## Calculated band gap and density of crystals that contain selenium

For 10 crystals that contain selenium, the band gap and density were calculated with PBEsol in ABINIT. The values are collected in the following table.

| crystal | structure | band gap (eV) | density (g/cm³) |
|---|---|---|---|
| MgSe | R3m | 2.519 | 3.3 |
| BeSe | zinc blende | 2.453 | 4.3 |
| NaYSe2 | R-3m | 1.723 | 4.5 |
| ZrTiSe4 | I-4m2 | 0.000 | 5.4 |
| Cd4Se3S | Cm | 0.613 | 5.5 |
| TiAg4Se2S2 | Fmm2 | 1.033 | 5.8 |
| TiSe | NiAs type | 0.000 | 6.4 |
| CoSe2 | Pnnm | 0.000 | 7.3 |
| Pb3TeSe2 | P-3m1 | 0.348 | 8.4 |
| PtSe2 | Pa-3 | 0.000 | 10.1 |

For most pairs of crystals, the one with the higher density has the smaller band gap. The comparison of Pb3TeSe2 with ZrTiSe4 departs from the trend: the density is 8.4 g/cm³ for Pb3TeSe2 and 5.4 g/cm³ for ZrTiSe4, but the band gap is 0.348 eV and 0.000 eV, so Pb3TeSe2 has the larger value. With 10.1 g/cm³, the density of PtSe2 is the highest in the table. That of MgSe, 3.3 g/cm³, is the lowest.